### Properties of cobalt-doped crystals that contain germanium: substitution energy, distance to the site's neighbours and change in volume per atom

The table lists the substitution energy, distance to the site's neighbours and change in volume per atom of 9 cobalt-doped crystals that contain germanium, as calculated with PET-OMat-S in UPET.

| crystal | crystal structure | defect | substitution energy (eV) | mean distance to neighbours (Å) | change in volume (%) |
|---|---|---|---|---|---|
| Si11Ge | P3m1 | Co-doped, cell of 36 atoms | 1.891 | 2.25 | -0.741 |
| Si3Ge | Cmcm | Co-doped, cell of 32 atoms | 1.799 | 2.25 | -0.908 |
| SiGe | Amm2 | Co-doped, −1.2% biaxial strain in the (100) plane, cell of 32 atoms | 1.783 | 2.31 | -0.101 |
| Si6Ge5Sn | P3m1 | Co-doped, cell of 36 atoms | 1.712 | 2.30 | -0.719 |
| LiPd2Ge | Heusler | Co-doped, cell of 32 atoms | 0.961 | 2.56 | -1.260 |
| TiPtGe | half-Heusler | Co-doped, cell of 24 atoms | 0.718 | 2.48 | -1.788 |
| Ru4Si3Ge | R3 | Co-doped, cell of 32 atoms | 0.241 | 2.69 | -0.922 |
| FeGe2 | I4/mcm | Co-doped, cell of 24 atoms | -0.035 | 2.54 | -0.379 |
| FeGe | P2_13 | Co-doped, cell of 32 atoms | -0.181 | 2.67 | -0.110 |

Crystals with a larger distance to the site's neighbours mostly have a lower substitution energy. An exception is seen for Co-doped SiGe and Co-doped Si6Ge5Sn: Co-doped SiGe has the larger distance to the site's neighbours of the two (2.31 Å against 2.30 Å), yet its substitution energy is higher (1.783 eV against 1.712 eV).

All defects are taken as neutral. Their energies refer to atoms exchanged with the pure elements.